This data set lists the minimum optical phonon frequency, maximum zone-centre phonon frequency without LO shift, volume per atom and density of 9 crystals that contain tellurium, all calculated with optB88-vdW in CP2K 2026.2.

```
crystal     structure  min. optical phonon at Γ (cm⁻¹)  max. phonon at Γ, no LO shift (cm⁻¹)  volume per atom (Å³)  density (g/cm³)
TiSn3Te4S4       C2/m                            13.42                                 303.3                 28.93            4.987
W2Te3Se          P3m1                            18.80                                 260.1                 25.64            8.954
WMoTe4          P-6m2                            19.39                                 272.3                 27.26            8.022
W2TeSe3          P3m1                            22.43                                 288.1                 22.80            8.886
ReTeS          P6_3mc                            25.54                                 366.6                 21.64            8.846
CdTe         wurtzite                            26.74                                 138.0                 36.83            5.411
As2Te2Se         R-3m                            51.15                                 211.4                 28.05            5.730
HfTeS            P3m1                            76.87                                 271.6                 26.56            7.046
WTeS             P3m1                           104.63                                 329.8                 22.43            8.476
```

In general, the volume per atom runs against the density: where the density is higher, the volume per atom is usually smaller. Set against ReTeS, W2Te3Se breaks the pattern: with 8.954 g/cm³ its density is higher than the 8.846 g/cm³ of ReTeS, but with 25.64 Å³ its volume per atom is larger than the 21.64 Å³ of ReTeS. Throughout this data set, density is obtained by dividing the mean atomic mass in u by the volume per atom in Å³ and multiplying by 1.6605, which yields g/cm³. Among the crystals listed, the highest density belongs to W2Te3Se (8.954 g/cm³) and the lowest density to TiSn3Te4S4 (4.987 g/cm³). Splitting the table into the 4 crystals that contain tungsten and all others gives mean densities of 8.585 g/cm³ and 6.404 g/cm³, respectively.